The table lists the transverse speed of sound and elastic constant C11 of 10 crystals of space group P3m1, all calculated with SevenNet-l3i5 in SevenNet 0.13.0.

```json
[
  {"crystal": "LaGd2YO6", "transverse speed of sound (km/s)": 2.184, "C11 (GPa)": 214},
  {"crystal": "NbVSi3C5", "transverse speed of sound (km/s)": 4.000, "C11 (GPa)": 299},
  {"crystal": "Zn4SeS3", "transverse speed of sound (km/s)": 2.501, "C11 (GPa)": 103},
  {"crystal": "Hg4SeS3", "transverse speed of sound (km/s)": 1.332, "C11 (GPa)": 65},
  {"crystal": "GaCuO2", "transverse speed of sound (km/s)": 1.973, "C11 (GPa)": 140},
  {"crystal": "TaSiC2", "transverse speed of sound (km/s)": 2.946, "C11 (GPa)": 308},
  {"crystal": "Al6As5P", "transverse speed of sound (km/s)": 3.093, "C11 (GPa)": 119},
  {"crystal": "Cd4SeS3", "transverse speed of sound (km/s)": 1.781, "C11 (GPa)": 72},
  {"crystal": "In2SbP", "transverse speed of sound (km/s)": 1.923, "C11 (GPa)": 67},
  {"crystal": "GaInN2", "transverse speed of sound (km/s)": 3.173, "C11 (GPa)": 228}
]
```

No crystal in the table had a transverse speed of sound above that of NbVSi3C5, which was 4.000 km/s, or below that of Hg4SeS3, which was 1.332 km/s. Where the transverse speed of sound was higher, the elastic constant C11 was usually higher too.

Zn4SeS3 and GaCuO2 went against this. With a transverse speed of sound of 2.501 km/s, Zn4SeS3 exceeded GaCuO2, at 1.973 km/s, yet the elastic constant C11 of Zn4SeS3 was 103 GPa and thus lower than the 140 GPa of GaCuO2. Averaged over the 3 crystals that contain selenium, the transverse speed of sound was 1.871 km/s. For the rest it was 2.756 km/s. The series Zn4SeS3 2.501 km/s, Cd4SeS3 1.781 km/s, Hg4SeS3 1.332 km/s differed in one element only, taken from successive rows of one group. Each step down gave a lower transverse speed of sound.